For 9 crystals of space group Imma, the net spin moments per atom given below were calculated with PBEsol using FLEUR MaX-R8.1. The mean atomic mass is not a calculated result but follows from the chemical formula.

```
crystal  net moment per atom (μB)  mean atomic mass (u)
ZnNi2O4                       0.1                  35.3
CoNi                          1.1                  58.8
NbCoCu                        0.0                  71.8
NiPd                          0.5                  82.6
CeCoRu                        0.2                 100.0
AlCoCu                        0.3                  49.8
CeFeRu                        0.5                  99.0
CoCu                          0.8                  61.2
NbCoAg                        0.3                  86.6
```

The net spin moment per atom of these crystals shows no clear dependence on their mean atomic mass. CoNi has the largest net spin moment per atom in the table, at 1.1 μB, and NbCoCu the smallest, at 0.0 μB.